Volume per atom and formation energy for a set of crystals that contain tantalum

Listed below are the calculated volume per atom and formation energy of 15 crystals that contain tantalum. The calculations were done with PBE+D3(BJ) in VASP. No calculation is needed for the mean atomic mass, which follows from the formula.

```
crystal	volume per atom (Å³)	formation energy (eV/atom)	mean atomic mass (u)
TaMoS4 (P-3m1)	18.05	-1.070	67.52
Ta4Se7S (Cm)	21.19	-0.847	109.05
TaAlSe4 (P-6m2)	20.87	-0.577	87.30
YTaSe6 (Pm)	22.81	-0.875	92.96
TaSe2 (R-3m)	21.48	-0.779	112.96
TaSbP2Cl2 (P-6m2)	23.00	-0.298	72.59
TaSe2 (R3m)	20.94	-0.807	112.96
Ta2Re2SeS7 (P3m1)	18.18	-0.744	86.48
TaMo3S8 (Pmm2)	17.57	-1.039	60.44
Ta4RuS8 (P-3m1)	17.32	-1.042	83.18
TaWP2Cl2 (P-6m2)	17.36	-0.042	82.94
HfTaPtSe6 (Cm)	22.28	-0.753	114.26
Ta2NbWSe8 (P3m1)	21.01	-0.742	105.87
Ta4TeSe7 (P3m1)	21.65	-0.739	117.02
ZrTaSe4 (C2/c)	22.43	-1.048	98.01
```

No clear trend links the mean atomic mass to the formation energy in this table. The 5 crystals that contain sulfur have a mean formation energy of -0.948 eV/atom, compared with -0.666 eV/atom for the remaining crystals. Although the formation energy of Ta2Re2SeS7 (-0.744 eV/atom) is close to that of HfTaPtSe6 (-0.753 eV/atom), the two differ clearly in mean atomic mass, with 86.48 u and 114.26 u. Of all entries, TaWP2Cl2 shows the highest formation energy, at -0.042 eV/atom, while TaMoS4 shows the lowest formation energy, at -1.070 eV/atom.